Calculated densities for crystals of two elements

Table of densities, calculated with PBE in VASP 6.6.1, covering 14 crystals of two elements. Mean atomic mass comes straight from the formula, not from the calculations.

```
crystal	structure	density (g/cm³)	mean atomic mass (u)
TiH4	Cmmm	2.5	10
NaBe2	P4/mmm	1.1	14
AlO	P6_3/mmc	3.4	21
Al4Ni	P-3m1	3.7	33
CoSi	P1	6.6	44
MgSe	zinc blende	3.2	52
Ga2P	Fmmm	4.4	57
TiSe	P6/mmm	3.4	63
Zr3N	Cu3Au type	6.9	72
Ru2Sn	I4/mmm	11.0	107
Ba3Sc	Cu3Au type	3.9	114
CsCd2	cubic Laves	5.2	119
In2Pt	antifluorite	10.4	142
Ta3Cu	Fm-3m	14.9	152
```

Most crystals with a higher density have a higher mean atomic mass too, but the trend is not strict. The trend fails for CoSi and TiSe. Although the density of CoSi is higher (6.6 g/cm³, against 3.4 g/cm³), its mean atomic mass is lower, at 44 u against 63 u.

Why TiSe is less dense than CoSi despite its heavier atoms: each atom takes up more space (31.16 Å³ against 10.87 Å³). Since density is mass over volume per atom, that accounts for it. Range of density: from 1.1 g/cm³ for NaBe2 up to 14.9 g/cm³ for Ta3Cu.